Results for crystals that contain germanium: band gaps

The band gaps reported here for 9 crystals that contain germanium are calculated values. They were obtained with GPAW, using PBEsol. Prior to these calculations, all structures had been relaxed with rev-vdW-DF2. The mean atomic mass depends only on the chemical formula and is therefore not a result of the calculations.

| crystal | structure | band gap (eV) | mean atomic mass (u) |
|---|---|---|---|
| GeSe | Pnma | 0.580 | 76 |
| GePb4C3 | P6_3mc | 0.000 | 117 |
| SiGe4C3 | P3m1 | 0.000 | 44 |
| GeTe | zinc blende | 0.000 | 100 |
| Ge4SeS3 | Pm | 0.890 | 58 |
| Lu2Ge2Te5 | P-3m1 | 0.860 | 126 |
| ZnGeO2 | P4/nmm | 1.135 | 43 |
| Zr2Si4GeC5 | P3m1 | 0.000 | 36 |
| Lu2Ge2O5 | P-3m1 | 0.630 | 64 |

When the crystals are compared by mean atomic mass, no consistent trend in the band gap is observed. The 3 crystals that contain carbon have a mean band gap of 0.000 eV, whereas the mean for the remaining crystals is 0.682 eV.